**Computed volume per atom and density of crystals that contain carbon**

The volume per atom and density of 14 crystals that contain carbon were calculated with r2SCAN in VASP and are listed below. Unlike the other columns, the mean atomic mass is not a result of the calculations but of the formula.

| crystal | structure | mean atomic mass (u) | volume per atom (Å³) | density (g/cm³) |
|---|---|---|---|---|
| Al6C3N2 | R-3m | 20.54 | 11.17 | 3.053 |
| TiSi2C3 | P6_3mc | 23.34 | 11.24 | 3.449 |
| Si3SnC4 | Cm | 31.38 | 11.98 | 4.349 |
| TiC | WC type | 29.94 | 10.79 | 4.606 |
| Zn3SiGe2C3S3 | P31c | 41.81 | 14.72 | 4.715 |
| Ti3InC | Pm-3m | 54.09 | 15.19 | 5.911 |
| Sn9C | I-4 | 108.04 | 30.34 | 5.913 |
| NbV2CN2 | Amm2 | 39.14 | 10.01 | 6.493 |
| Ti2Nb2CN3 | I4/mmm | 41.95 | 10.34 | 6.740 |
| Zr4NbC3N2 | Imm2 | 52.18 | 12.32 | 7.032 |
| Hf2Ti3C2N3 | R3m | 56.66 | 10.69 | 8.802 |
| WMoC2 | R-3m | 75.95 | 10.42 | 12.098 |
| Hf2VWC4 | C2/m | 79.98 | 10.96 | 12.115 |
| Ta3NbW2C6 | P-62m | 89.63 | 11.16 | 13.338 |

Density: maximum 13.338 g/cm³ (Ta3NbW2C6), minimum 3.053 g/cm³ (Al6C3N2). The density tends to be higher where the mean atomic mass is higher.

Counterexample: Sn9C and Hf2Ti3C2N3. Mean atomic mass: 108.04 u and 56.66 u. Density: 5.913 g/cm³ and 8.802 g/cm³. So Sn9C has the higher mean atomic mass and yet the lower density. Density is mean atomic mass over volume per atom. For Sn9C the denominator is 30.34 Å³, for Hf2Ti3C2N3 it is 10.69 Å³, and this difference outweighs the heavier atoms of Sn9C. Hence Sn9C is less dense than Hf2Ti3C2N3. Mean density: 12.517 g/cm³ for the 3 crystals that contain tungsten, 5.551 g/cm³ for the rest.